### Table of density of states near the Fermi level and work function for films that contain titanium

The table lists density of states near the Fermi level and work function for 18 films that contain titanium, calculated with r2SCAN+rVV10 in VASP 6.6.1. Structures were relaxed beforehand with PBEsol.

| crystal | crystal structure | film | DOS within 0.2 eV of the Fermi level (states/eV per atom) | work function (eV) |
|---|---|---|---|---|
| Ti3In(0001) | – | 7 Å, In at the surface | 2.04 | 4.308 |
| Ti4CuAg(110) | P4/mmm | 6.2 Å | 1.61 | 4.080 |
| TiNbMo2(010) | Imm2 | 4.4 Å | 1.22 | 4.470 |
| TiNi2W(110) | P4/mmm | 3.7 Å | 1.08 | 4.166 |
| Ti2Al3Co5(110) | – | 10 Å, Ti at the surface | 0.94 | 4.887 |
| TiTaAlSi(11-20) | – | 7 Å, Al at the surface | 0.82 | 3.768 |
| TiMoC(11-20) | P3m1 | 6.0 Å | 0.81 | 3.587 |
| TiRuMo2N2(100) | Imm2 | 4.2 Å | 0.80 | 3.879 |
| HfTiN(010) | Cmmm | 14.9 Å | 0.70 | 3.679 |
| Ti2Mo2CN(100) | I-4m2 | 8.4 Å | 0.67 | 3.991 |
| TiSi(100) | – | 7 Å, Ti at the surface | 0.59 | 3.976 |
| Hf2TiTaSi4(100) | – | 7 Å, Ta at the surface | 0.57 | 4.005 |
| TiAlRu2(110) | – | 9 Å, Al at the surface | 0.50 | 4.707 |
| ZrTiN2(001) | Pmmn | 12.4 Å | 0.49 | 3.104 |
| TiGe2(010) | Fddd | 8.5 Å | 0.48 | 4.554 |
| ZrTiSi2(100) | – | 7 Å, Zr at the surface | 0.47 | 3.589 |
| TiPt4Si2Ge(100) | – | 10 Å, Ti at the surface | 0.43 | 4.561 |
| TiTaO4(010) | Cmmm | 6.7 Å | 0.21 | 3.897 |

In this set, the density of states near the Fermi level does not follow the work function in any clear way.